Crystals that contain oxygen: formation energy, mean nearest-neighbour distance and density

The table lists formation energy, mean nearest-neighbour distance and density for 11 crystals that contain oxygen, calculated with rev-vdW-DF2 in VASP 6.6.1.

| crystal | formation energy (eV/atom) | mean nearest-neighbour distance (Å) | density (g/cm³) |
|---|---|---|---|
| CO2 (R-3c) | −1.3733 | 1.174 | 1.72 |
| CdGe2SnO4 (I4mm) | −1.1996 | 2.095 | 5.81 |
| TiCuPbO4 (I4mm) | −1.6929 | 2.029 | 7.33 |
| SnO (wurtzite) | −1.0289 | 2.220 | 5.55 |
| HfCdGe2O5 (P3m1) | −1.7040 | 2.101 | 6.42 |
| Mn2P2CO2 (C2/m) | −0.4204 | 1.825 | 4.08 |
| FeCuO4 (Amm2) | −0.6951 | 1.876 | 5.21 |
| YTaO4 (P-4m2) | −3.2927 | 2.106 | 8.07 |
| CrSbO3 (P4mm) | −1.6137 | 1.998 | 6.31 |
| Ga2CdSnO6 (P-3m1) | −1.6681 | 1.975 | 6.24 |
| Ge2Bi2O5 (P-3m1) | −0.9735 | 2.342 | 7.69 |

The highest density is found for YTaO4 and the lowest density for CO2, at 8.07 g/cm³ and 1.72 g/cm³. In most cases, the density increases as the mean nearest-neighbour distance does. SnO departs from this. Its mean nearest-neighbour distance is larger than that of TiCuPbO4 (2.220 Å against 2.029 Å), yet its density is lower (5.55 g/cm³ against 7.33 g/cm³).